Below are 8 films with (11-20) faces. Their work function, mean nearest-neighbour distance, band gap and surface energy come from calculations with PBE, run in VASP.

```
crystal         crystal structure   film  work function (eV)  mean nearest-neighbour distance (Å)  band gap (eV)  surface energy (J/m²)
MgPb(11-20)                  R-3m  7.1 Å                3.52                                3.018            0.0                  0.429
InAg2(11-20)                 R-3m  7.8 Å                4.07                                2.865            0.0                  0.476
Ag3Au(11-20)                 R-3m  4.4 Å                4.52                                2.861            0.0                  0.904
NiAuSb2(11-20)              P-3m1  6.3 Å                4.65                                2.619            0.0                  0.669
Re(11-20)                     hcp  8.3 Å                4.43                                2.560            0.0                  3.079
Ti2C(11-20)                  R-3m  6.2 Å                3.14                                2.048            0.0                  2.897
VWCN(11-20)                   R3m  7.6 Å                4.20                                1.951            0.0                  2.167
TiNbN2(11-20)                P3m1  4.8 Å                3.45                                1.948            0.0                  1.258
```

Compare the columns for surface energy and mean nearest-neighbour distance. Where the surface energy is higher, the mean nearest-neighbour distance is mostly smaller. Not every pair fits. Compare Re(11-20) (surface energy 3.079 J/m², mean nearest-neighbour distance 2.560 Å) with TiNbN2(11-20) (surface energy 1.258 J/m², mean nearest-neighbour distance 1.948 Å). The surface energy is higher for Re(11-20), and yet the mean nearest-neighbour distance is larger. For the surface energy, the two ends of the range are Re(11-20) and MgPb(11-20). Re(11-20) sits at the top with 3.079 J/m², and MgPb(11-20) sits at the bottom with 0.429 J/m².